### Volume per atom and static permittivity across crystals that contain oxygen

The table lists the volume per atom and static permittivity of 11 crystals that contain oxygen, calculated with LDA in VASP.

```
crystal     structure  volume per atom (Å³)  static relative permittivity
AlGaO3            R32                 8.921                            12
Mg4ZnO5          Immm                 9.097                            11
MgSiO3           C2/m                 9.718                             7
AlGa2InO6          R3                 9.814                            13
TiO2             Pbcn                 9.922                            57
HfGeO4           Cmmm                10.691                            19
Sr2TiSnO6        I4/m                12.186                            28
Ba2CaWO6         I4/m                14.204                            25
LaYO3           P-3m1                14.220                            22
SiO2           C222_1                14.742                             4
Rb2CdSe2O6       R-3m                16.167                             8
```

The largest volume per atom belongs to Rb2CdSe2O6, the smallest to AlGaO3. Knowing the static permittivity of a crystal in this table says little about its volume per atom.